## Calculated density and lattice parameter c of crystals of space group P4/mbm that contain boron

This table summarises the density and lattice parameter c of 11 crystals of space group P4/mbm that contain boron. The values are not measured but were calculated with r2SCAN in VASP. It should be kept in mind that the mean atomic mass is determined by the formula, not by the calculations.

| crystal | density (g/cm³) | mean atomic mass (u) | c (Å) |
|---|---|---|---|
| ScB2C2 | 3.30 | 18.1 | 3.2850 |
| YB4 | 4.33 | 26.4 | 4.0189 |
| YB2C2 | 4.37 | 26.9 | 3.5877 |
| LaB2C2 | 5.28 | 36.9 | 3.9899 |
| LaB4 | 5.39 | 36.4 | 4.1871 |
| LuB4 | 7.41 | 43.6 | 3.9679 |
| LuB2C2 | 7.54 | 44.1 | 3.4528 |
| Mo3B2 | 9.01 | 61.9 | 3.1480 |
| NiPdB | 9.50 | 58.6 | 4.5465 |
| Hf3B2 | 12.77 | 111.4 | 3.4912 |
| FeRe2B2 | 15.05 | 90.0 | 3.4362 |

- Within this set, the largest lattice parameter c belongs to NiPdB (4.5465 Å), while the smallest lattice parameter c is found for Mo3B2 (3.1480 Å).
- No clear relation between the lattice parameter c and the mean atomic mass is evident in this table.
- A regular increase in the lattice parameter c is seen when a single element is replaced by heavier members of its group: ScB2C2 3.2850 Å, YB2C2 3.5877 Å, LaB2C2 3.9899 Å.
- For LuB2C2 and FeRe2B2 the lattice parameter c is practically the same (3.4528 Å and 3.4362 Å), whereas the mean atomic mass is not (44.1 u and 90.0 u).